## Table of Debye temperature and bulk modulus for crystals that contain potassium

12 crystals that contain potassium. Columns: Debye temperature and bulk modulus. Values calculated with PET-MAD-S 1.6, run in UPET 0.3.1.

```
crystal     structure  elastic Debye temperature (K)  bulk modulus (GPa)
KTlTe            Pnma                             89                 9.0
CsKSnCl6        F-43m                            160                12.7
CsKCl2           Cmcm                            163                15.6
K8Sb5P             Cm                            181                15.8
KTlCl2          P-3m1                            161                19.4
CsKPdF6         F-43m                            154                19.9
Rb2KAu3Sb2       R-3m                            102                21.6
RbKSr2Cl6        Cmmm                            208                23.2
K3AuSi4          Pmmn                            210                24.3
K2Mg2SbP         P4mm                            293                27.7
RbKZrF6         P-3m1                            272                29.6
KNa3Ga6          I4mm                            233                30.9
```

In most rows a higher bulk modulus goes with a higher Debye temperature. Exception: Rb2KAu3Sb2 has the higher bulk modulus (21.6 GPa vs 15.6 GPa for CsKCl2), but its Debye temperature is lower (102 K vs 163 K). The highest Debye temperature belongs to K2Mg2SbP (293 K) and the lowest to KTlTe (89 K).